# Results for films with (11-20) faces: band gap, electron affinity and ionisation energy

Collected below are the band gap, electron affinity and ionisation energy of 13 films with (11-20) faces, obtained from HSE06@PBE calculations carried out with GPAW. Geometries were taken from an earlier relaxation with LDA.

\begin{tabular}{lrrrrr}
\hline
crystal & crystal structure & film & band gap (eV) & electron affinity (eV) & ionisation energy (eV) \\
\hline
Zn2CdSe3(11-20) & P3m1 & 8.1 Å & 2.7 & 3.59 & 6.296 \\
YAlO3(11-20) & P3m1 & 9.9 Å & 4.4 & 1.51 & 5.901 \\
LiBSe2(11-20) & P3m1 & 3.5 Å & 3.3 & 2.90 & 6.240 \\
LiNbO3(11-20) & R3c & 5.1 Å & 5.5 & 2.29 & 7.788 \\
Zn2TeSe(11-20) & P3m1 & 6.1 Å & 2.9 & 3.20 & 6.132 \\
BN(11-20) & wurtzite & 6.4 Å & 5.0 & 2.25 & 7.285 \\
HfSiC2(11-20) & P3m1 & 10.0 Å & 2.1 & 2.05 & 4.120 \\
Pb2SeS(11-20) & R3m & 4.2 Å & 2.2 & 2.99 & 5.199 \\
MgZnO2(11-20) & R-3m & 7.4 Å & 2.7 & 3.33 & 6.029 \\
GaInN2(11-20) & P3m1 & 6.6 Å & 1.9 & 4.24 & 6.097 \\
K2ICl(11-20) & R-3m & 9.1 Å & 4.7 & 1.33 & 6.034 \\
LiZnSb(11-20) & P6\_3mc & 6.5 Å & 0.7 & 3.91 & 4.659 \\
SrHfN2(11-20) & R-3m & 4.9 Å & 1.2 & 2.11 & 3.278 \\
\hline
\end{tabular}

Where the ionisation energy is higher, the band gap is usually larger too. Counter to this trend, the ionisation energy of Zn2CdSe3(11-20) (6.296 eV) is higher than that of K2ICl(11-20) (6.034 eV), and yet the band gap of Zn2CdSe3(11-20) (2.7 eV) is smaller than that of K2ICl(11-20) (4.7 eV).